Computed density, formation energy and mean nearest-neighbour distance of selected crystals that contain iodine

Calculations with PET-OMat-S in UPET were carried out for 10 crystals that contain iodine, and the resulting density, formation energy and mean nearest-neighbour distance are collected below.

```
crystal                    density (g/cm³)  formation energy (eV/atom)  mean nearest-neighbour distance (Å)
Co2PI (P-6m2)                          7.2                      -0.001                                2.418
MnGaSe2I (P2/m)                        4.9                      -0.265                                2.632
AuPTeI (Pmc2_1)                        7.1                      -0.020                                2.697
CaMgAsI (Pmm2)                         3.0                      -0.917                                2.760
Na6ICl5 (Cmmm)                         2.4                      -1.827                                2.842
Na3SI (R3m)                            2.5                      -1.163                                2.875
CsSnIBrCl (Pmm2)                       3.8                      -1.337                                3.113
CsSnIBr2 (P4/mmm)                      4.1                      -1.268                                3.236
K3ErI6 (Fm-3m)                         3.4                      -1.498                                3.329
CsSnI3 (cubic perovskite)              4.2                      -1.075                                3.410
```

A general tendency is seen: as the formation energy becomes higher, the density mostly becomes higher too. The tendency does not hold for CaMgAsI compared with CsSnIBr2. With formation energy values of -0.917 eV/atom and -1.268 eV/atom, their densities are 3.0 g/cm³ and 4.1 g/cm³, so the density of CaMgAsI is lower.